# Calculated lattice parameter a, elastic constant C13 and band gap for crystals of space group P3m1 that contain bromine

For 7 crystals of space group P3m1 that contain bromine, we calculated the lattice parameter a, elastic constant C13 and band gap with rev-vdW-DF2 in VASP 6.6.1, and the results are gathered in the table below.

| crystal | a (Å) | C13 (GPa) | band gap (eV) |
|---|---|---|---|
| CdPb2Br6 | 4.2405 | 10.4 | 2.19 |
| SnIBr | 4.4098 | 10.2 | 1.84 |
| PbIBr | 4.4945 | 10.0 | 2.28 |
| GeIBr | 4.1353 | 9.6 | 2.05 |
| CdIBr | 4.1558 | 9.5 | 1.96 |
| BaIBr | 5.0429 | 9.3 | 3.71 |
| SrIBr | 4.6448 | 8.3 | 3.87 |

Crystals with a larger lattice parameter a mostly have a larger band gap as well, although this is a tendency rather than a strict rule. Not every pair follows this. Although SnIBr has a larger lattice parameter a than GeIBr (4.4098 Å against 4.1353 Å), its band gap is smaller (1.84 eV against 2.05 eV).